## Computed formation energy, Poisson's ratio and transverse speed of sound for crystals that contain indium

For 15 crystals that contain indium, the formation energy, Poisson's ratio and transverse speed of sound were calculated with PBEsol using VASP 6.6.1, and the results are collected in the table below. It should be kept in mind that the mean atomic mass follows from the formula and is therefore not an outcome of the calculations.

```
crystal                formation energy (eV/atom)  mean atomic mass (u)  Poisson's ratio  transverse speed of sound (km/s)
InCuPt (half-Heusler)                       −0.09                124.48            0.449                             1.089
Y2AlInN4 (P3m1)                             −1.06                 46.96            0.365                             2.750
In2CuSbS2 (I-4m2)                           −0.27                 79.84            0.350                             1.927
LiInS2 (P3m1)                               −0.86                 46.47            0.327                             2.041
AlIn2SbP2 (I-4m2)                           −0.20                 73.39            0.302                             2.474
Al2InN3 (P3m1)                              −0.91                 35.13            0.289                             4.198
AlGaIn2As2P2 (Fmm2)                         −0.29                 67.27            0.279                             2.770
YScIn2N4 (C2/m)                             −0.90                 52.44            0.275                             3.734
ScInBi2O6 (R-3)                             −1.93                 67.37            0.261                             2.671
Ga2InAs2P (Imm2)                            −0.29                 72.51            0.261                             2.761
Ga2InB2P5 (I-4m2)                           −0.11                 43.08            0.245                             3.901
Ga5InN6 (P4/mmm)                            −0.09                 45.62            0.240                             4.196
InB2Sb2As (Imm2)                             0.27                 75.81            0.232                             3.004
Sc2Al2InN5 (C2/m)                           −1.24                 32.87            0.227                             5.160
Al4InN5 (R-3m)                              −1.00                 29.28            0.204                             5.785
```

As a general tendency, rather than a rule, the crystals with a higher transverse speed of sound are those with a lower Poisson's ratio. Al2InN3 departs from this tendency: its transverse speed of sound is higher than that of InB2Sb2As (4.198 km/s against 3.004 km/s), yet its Poisson's ratio is higher (0.289 against 0.232). In transverse speed of sound, Y2AlInN4 and Ga2InAs2P are almost equal, at 2.750 km/s and 2.761 km/s. In Poisson's ratio, by contrast, they differ distinctly, at 0.365 and 0.261.

Calculations of this kind do not establish whether all of these crystals can be synthesised, and some of them exist only on paper.